For 7 crystals of space group Ibam I have computed the lattice parameter b, formation energy, lattice parameter a and density with PET-MAD-S 1.6+D3(BJ), using UPET 0.3.1. The results are collected in the table below.

| crystal | b (Å) | formation energy (eV/atom) | a (Å) | density (g/cm³) |
|---|---|---|---|---|
| Sr2SeCl2 | 10.649 | -2.5172 | 7.87 | 3.1 |
| Sr2SCl2 | 10.749 | -2.6048 | 7.74 | 2.9 |
| Ba2ZnBi2 | 14.429 | -0.9454 | 7.28 | 6.8 |
| Ba2ZnSb2 | 14.131 | -1.0977 | 7.14 | 5.5 |
| Ba2ZnAs2 | 13.414 | -1.1912 | 6.83 | 5.4 |
| SiSe2 | 9.800 | -0.4978 | 5.90 | 3.7 |
| SiS2 | 9.815 | -0.8317 | 5.47 | 2.1 |

A higher formation energy goes, in most cases, with a smaller lattice parameter a. A counterexample: Ba2ZnBi2 (formation energy -0.9454 eV/atom, lattice parameter a 7.28 Å) and Ba2ZnAs2 (formation energy -1.1912 eV/atom, lattice parameter a 6.83 Å). The formation energy of Ba2ZnBi2 is higher, yet its lattice parameter a is larger. No crystal in the table exceeds Sr2SeCl2 in lattice parameter a (7.87 Å), and none falls below SiS2 (5.47 Å).